Here we look at 10 crystals of space group P4/mmm that contain nitrogen. Their lattice parameter a, density and formation energy were calculated with SevenNet-l3i5, using SevenNet, and are collected in the table.

| crystal | a (Å) | density (g/cm³) | formation energy (eV/atom) |
|---|---|---|---|
| HfTi3N4 | 3.0703 | 7.68 | -1.754 |
| TiTaN2 | 3.0794 | 10.39 | -1.366 |
| ZrVN2 | 3.1390 | 6.50 | -1.243 |
| ZrNbCN | 3.2114 | 7.34 | -1.106 |
| NbVN2 | 3.0595 | 7.09 | -0.897 |
| HfWN2 | 3.1640 | 14.54 | -0.842 |
| Mn6PdRuN2 | 3.9025 | 7.98 | -0.215 |
| MnFe3N | 3.7769 | 7.52 | -0.090 |
| MgZnCd4N4 | 3.4537 | 6.38 | 0.400 |
| AgAu2N | 4.2141 | 10.75 | 0.737 |

Looking down the lattice parameter a column, the largest value belongs to AgAu2N (4.2141 Å) and the smallest to NbVN2 (3.0595 Å). Crystals with a higher formation energy mostly have a larger lattice parameter a as well. A case that runs against it is NbVN2, whose formation energy of -0.897 eV/atom exceeds the -1.366 eV/atom of TiTaN2, while its lattice parameter a of 3.0595 Å is smaller than the value for TiTaN2, 3.0794 Å.